Calculated values of Debye temperature, volume per atom, Young's modulus and longitudinal speed of sound for 13 crystals of space group C2/m are collected in the table. All calculations used EAM and were run in LAMMPS.

\begin{tabular}{lrrrr}
\hline
crystal & elastic Debye temperature (K) & volume per atom (Å³) & Young's modulus (GPa) & longitudinal speed of sound (km/s) \\
\hline
FeAu3 & 212 & 15.494 & 119 & 3.66 \\
Mg2Ag5 & 201 & 18.342 & 52 & 3.73 \\
CoCuAu2 & 227 & 14.382 & 111 & 3.74 \\
AgAu3Pd4 & 214 & 15.797 & 105 & 3.84 \\
Ni3Pd2 & 301 & 12.719 & 122 & 4.54 \\
Ta2W3 & 326 & 16.599 & 299 & 4.74 \\
TaW2Mo & 358 & 16.265 & 319 & 5.10 \\
Fe2Ni2Mo & 376 & 12.508 & 157 & 5.16 \\
Ag3Mo5 & 350 & 16.728 & 190 & 5.31 \\
W6Mo & 387 & 15.862 & 395 & 5.32 \\
CoNi4 & 451 & 10.950 & 211 & 5.68 \\
W2Mo5 & 428 & 15.771 & 346 & 6.07 \\
Al4Ni3 & 410 & 13.897 & 114 & 6.27 \\
\hline
\end{tabular}

Ordered by Debye temperature, the crystals fall roughly into the same order of longitudinal speed of sound. The trend does not hold for CoNi4 relative to Al4Ni3. The Debye temperature is higher for CoNi4 (451 K) than for Al4Ni3 (410 K), while the longitudinal speed of sound is lower for CoNi4 (5.68 km/s) than for Al4Ni3 (6.27 km/s).